**Table of films with (001) faces with density of states near the Fermi level and maximum atomic spin moment**

Here are 8 films with (001) faces with their density of states near the Fermi level and maximum atomic spin moment. These values come from PW91 calculations run in FLEUR. The crystal structures were relaxed beforehand with PBE, not with the method used for these values.

```
crystal        crystal structure                     film  DOS within 0.2 eV of the Fermi level (states/eV per atom)  max. spin moment of an atom (μB)
Fe2Co(001)                  Fmmm                   12.1 Å                                                       0.79                              2.71
Fe(001)                      bcc                    4.2 Å                                                       1.22                              2.92
Fe2Ni(001)                I4/mmm                   11.1 Å                                                       0.94                              2.80
MnP(001)                       –    9 Å, P at the surface                                                       0.62                              2.31
FeCoRu(001)                    –  12 Å, Ru at the surface                                                       1.43                              2.52
LaMn2Se3(001)                  –   9 Å, Mn at the surface                                                       0.45                              4.35
Co(001)                      fcc                    8.8 Å                                                       1.18                              1.88
Mn3P2Te(001)                   –   9 Å, Te at the surface                                                       0.63                              2.43
```

For these crystals, knowing the maximum atomic spin moment doesn't tell you much about the density of states near the Fermi level.